Crystals of space group P4/mmm: bulk modulus, Young's modulus and mean nearest-neighbour distance from calculation

Using VASP, the bulk modulus, Young's modulus and mean nearest-neighbour distance of the 6 crystals of space group P4/mmm collected in this table were computed with PW91.

\begin{tabular}{lrrr}
\hline
crystal & bulk modulus (GPa) & Young's modulus (GPa) & mean nearest-neighbour distance (Å) \\
\hline
NaBi & 30 & 39.0 & 3.45 \\
SnPbTe2 & 41 & 64.7 & 3.24 \\
AuPt & 188 & 89.1 & 2.85 \\
Mg2AsH & 60 & 95.6 & 2.29 \\
Nb3W & 201 & 109.4 & 2.84 \\
ScInN2 & 179 & 278.4 & 2.30 \\
\hline
\end{tabular}

Across the table, the mean nearest-neighbour distance ranges from 2.29 Å for Mg2AsH to 3.45 Å for NaBi. Crystals with a higher Young's modulus tend to have a smaller mean nearest-neighbour distance. Compared with Mg2AsH, Nb3W has a higher Young's modulus (109.4 GPa vs. 95.6 GPa) and still a larger mean nearest-neighbour distance (2.84 Å vs. 2.29 Å), contrary to the trend.